**Table of ionisation energy, electron affinity and minimum direct gap for films that contain cadmium**

Below are the ionisation energy, electron affinity and minimum direct gap of 10 films that contain cadmium. All values were calculated with LAK using VASP 6.6.1. Before these calculations, we relaxed all structures with r2SCAN.

```
crystal            crystal structure    film  ionisation energy (eV)  electron affinity (eV)  minimum direct gap (eV)
Be4CdSe2S3(11-20)                R3m   7.2 Å                     6.4                   3.131                    3.242
CdHgSeS(11-20)                  P3m1   8.5 Å                     6.0                   4.359                    1.677
MgCd2Te2Se(010)                   Cm   6.7 Å                     5.8                   3.489                    2.316
BeCd4Te3Se2(010)                  Cm   8.6 Å                     5.8                   3.639                    2.128
MgCdSe2(11-20)                  R-3m   3.9 Å                     5.7                   3.951                    1.711
Cd3Te2Se(010)                   Imm2   6.7 Å                     5.6                   3.755                    1.863
MgCdS2(11-20)                   R-3m  15.2 Å                     5.4                   3.953                    1.477
HgCdTe2(11-20)                  P3m1   6.9 Å                     5.4                   3.768                    1.660
Cd2Pb3Se5(010)                  C2/m  12.0 Å                     4.8                   3.332                    1.569
BaCd2P2(10-11)                 P-3m1   6.9 Å                     3.8                   2.112                    1.668
```

None of the other crystals reaches the minimum direct gap of Be4CdSe2S3(11-20), which is 3.242 eV, and none goes below that of MgCdS2(11-20), which is 1.477 eV. Where the ionisation energy is higher, the minimum direct gap is usually larger too. A case that breaks the pattern is MgCdS2(11-20) next to BaCd2P2(10-11). Its ionisation energy is higher, 5.4 eV compared with 3.8 eV, and still its minimum direct gap is smaller, 1.477 eV compared with 1.668 eV. Averaged over the 7 crystals that contain selenium, the minimum direct gap is 2.072 eV. The other crystals average 1.602 eV.